This data set contains 8 films with (001) faces. For each, VASP with r2SCAN+D4 provides the calculated ionisation energy, band gap and electron affinity. We take the crystal structures from relaxations carried out with PBEsol.

| crystal | crystal structure | film | ionisation energy (eV) | band gap (eV) | electron affinity (eV) |
|---|---|---|---|---|---|
| BaCl2(001) | – | 9 Å, Cl at the surface | 7.2 | 6.0 | 1.17 |
| KI(001) | – | 10 Å, K at the surface | 6.0 | 4.8 | 1.19 |
| Rb2KI3(001) | – | 10 Å, Rb at the surface | 5.7 | 4.7 | 0.97 |
| KNa2I3(001) | – | 10 Å, Na at the surface | 6.4 | 4.3 | 2.15 |
| SiO2(001) | P4_32_12 | 5.3 Å | 8.0 | 4.0 | 4.06 |
| Sr4H7Br(001) | – | 14 Å, Br at the surface | 6.2 | 3.8 | 2.44 |
| Al2O3(001) | C2/m | 16.4 Å | 6.9 | 3.6 | 3.31 |
| InS(001) | Pnnm | 5.9 Å | 5.6 | 0.9 | 4.70 |

A larger band gap generally goes with a smaller electron affinity in this table. BaCl2(001) and Rb2KI3(001) run against this tendency: BaCl2(001) has the larger band gap (6.0 eV against 4.7 eV), yet its electron affinity is larger (1.17 eV against 0.97 eV). Rb2KI3(001) shows the smallest electron affinity (0.97 eV), while InS(001) shows the largest (4.70 eV).